For this numerical experiment the maximum atomic spin moment and magnetocrystalline anisotropy energy of 11 crystals of space group P4/mmm that contain iron were calculated with PBEsol, using VASP, and the results are collected in the following table.

| crystal | max. spin moment of an atom (μB) | magnetic anisotropy, positive for an easy axis (meV/atom) |
|---|---|---|
| FeNiPd2 | 3.1 | -0.039 |
| FeCo2Pd | 2.8 | -0.025 |
| TaNbFe6 | 1.0 | -0.016 |
| Mn4FeCo3 | 2.7 | -0.010 |
| GaFe3Co4 | 2.7 | -0.009 |
| ZnFe2Co4Si | 2.7 | -0.002 |
| FeCoNi2 | 2.7 | 0.018 |
| FeNi2Pd | 3.0 | 0.022 |
| Fe2CoNi4Pd | 2.8 | 0.025 |
| Mn4Al5Fe | 2.2 | 0.077 |
| FePt3 | 3.2 | 0.099 |

Within the table, FePt3 has the highest magnetocrystalline anisotropy energy, at 0.099 meV/atom, while FeNiPd2 has the lowest, at -0.039 meV/atom. Across this table, the magnetocrystalline anisotropy energy and the maximum atomic spin moment show no clear relation to each other.